Calculated mean nearest-neighbour distance and surface energy of films with (100) faces

Below are PET-OMAD-S values of mean nearest-neighbour distance and surface energy for 15 films with (100) faces, all calculated with UPET.

| crystal | crystal structure | film | mean nearest-neighbour distance (Å) | surface energy (J/m²) |
|---|---|---|---|---|
| HfNb2C3(100) | C2/m | 14.4 Å | 2.18 | 3.386 |
| ZrHfC2(100) | P4/nmm | 9.8 Å | 2.21 | 3.504 |
| ZrCuSi2(100) | P4/nmm | 3.7 Å | 2.38 | 1.875 |
| NiPdGe2(100) | Pmn2_1 | 3.5 Å | 2.41 | 1.288 |
| TiAl2Cu(100) | Pmn2_1 | 4.1 Å | 2.51 | 1.682 |
| TiAl4Cu(100) | P4/nmm | 4.0 Å | 2.52 | 1.207 |
| Al2Ru(100) | I4/mmm | 12.5 Å | 2.55 | 2.519 |
| ZrSi(100) | Pnma | 13.9 Å | 2.57 | 2.369 |
| YGa2Pt2(100) | I4/mmm | 6.2 Å | 2.58 | 1.449 |
| WSiGe(100) | I4mm | 8.2 Å | 2.59 | 2.429 |
| TiSi(100) | Cmmm | 5.5 Å | 2.66 | 1.729 |
| NaAlSi(100) | P4/nmm | 6.2 Å | 2.69 | 0.714 |
| Li2Au5(100) | C2/m | 14.0 Å | 2.70 | 0.878 |
| CsSrBr3(100) | Pnma | 16.8 Å | 3.08 | 0.198 |
| SnBi(100) | I-4m2 | 15.5 Å | 3.08 | 0.326 |

A higher surface energy mostly goes with a smaller mean nearest-neighbour distance, though not in every case. The trend does not hold for WSiGe(100) and NiPdGe2(100), among others: WSiGe(100) has the higher surface energy of the two (2.429 J/m² against 1.288 J/m²) but a larger mean nearest-neighbour distance (2.59 Å against 2.41 Å).

The comparison of TiSi(100) with TiAl4Cu(100) also runs against the tendency. TiSi(100) has a higher surface energy, 1.729 J/m² compared with 1.207 J/m², while its mean nearest-neighbour distance, 2.66 Å, is larger than that of TiAl4Cu(100), 2.52 Å. Averaged over the 3 crystals that contain zirconium, the surface energy is 2.583 J/m², against 1.484 J/m² for the rest.